# A survey of change in volume per atom and distance to the site's neighbours in point defects in crystals that contain tantalum

The following table gathers calculated values of the change in volume per atom and distance to the site's neighbours for 9 point defects in crystals that contain tantalum. All of them come from SevenNet-l3i5 calculations carried out in SevenNet.

```json
[
  {"crystal": "ZrTa4C5", "crystal structure": "R-3m", "defect": "Na-doped, cell of 40 atoms", "change in volume (%)": 0.237, "mean distance to neighbours (Å)": 2.3886},
  {"crystal": "TaNO", "crystal structure": "P2_1/c", "defect": "F-doped, cell of 24 atoms", "change in volume (%)": 0.296, "mean distance to neighbours (Å)": 2.2075},
  {"crystal": "ZrHf2Ta3N6", "crystal structure": "P3m1", "defect": "O-doped, cell of 48 atoms", "change in volume (%)": 0.206, "mean distance to neighbours (Å)": 2.3343},
  {"crystal": "TaRuSb", "crystal structure": "half-Heusler", "defect": "V-doped, cell of 24 atoms", "change in volume (%)": -0.475, "mean distance to neighbours (Å)": 2.6975},
  {"crystal": "Ta2AgSb3", "crystal structure": "P-4m2", "defect": "Pt-doped, cell of 24 atoms", "change in volume (%)": -0.175, "mean distance to neighbours (Å)": 2.8060},
  {"crystal": "YTaO4", "crystal structure": "C2/c", "defect": "Mo-doped, cell of 24 atoms", "change in volume (%)": 0.276, "mean distance to neighbours (Å)": 1.9223},
  {"crystal": "TaNbC", "crystal structure": "P3m1", "defect": "8.33% Sc", "change in volume (%)": 0.637, "mean distance to neighbours (Å)": 2.2522},
  {"crystal": "TaWMoP3", "crystal structure": "P3m1", "defect": "C-doped, cell of 24 atoms", "change in volume (%)": -2.222, "mean distance to neighbours (Å)": 2.3469},
  {"crystal": "Ta3Nb2C5", "crystal structure": "C2/m", "defect": "11.1% Hf", "change in volume (%)": 0.726, "mean distance to neighbours (Å)": 2.2735}
]
```

The change in volume per atom spans a range from −2.222 % for C-doped TaWMoP3 to 0.726 % for Ta3Nb2C5 with 11.1% Hf. Crystals with a larger distance to the site's neighbours mostly show a smaller change in volume per atom, even if a few do not follow this pattern. One exception is Ta3Nb2C5 with 11.1% Hf: its distance to the site's neighbours of 2.2735 Å is larger than that of Mo-doped YTaO4 (1.9223 Å), but its change in volume per atom, 0.726 %, is larger than the 0.276 % of Mo-doped YTaO4. For Pt-doped Ta2AgSb3 and C-doped TaWMoP3, the distance to the site's neighbours values are 2.8060 Å and 2.3469 Å, respectively, so Pt-doped Ta2AgSb3 has the larger distance to the site's neighbours. Its change in volume per atom of −0.175 % is nevertheless larger than the −2.222 % of C-doped TaWMoP3, which again goes against the tendency. A useful split is between the 3 crystals that contain carbon and the others. The mean change in volume per atom is 0.533 % for the former and −0.349 % for the latter.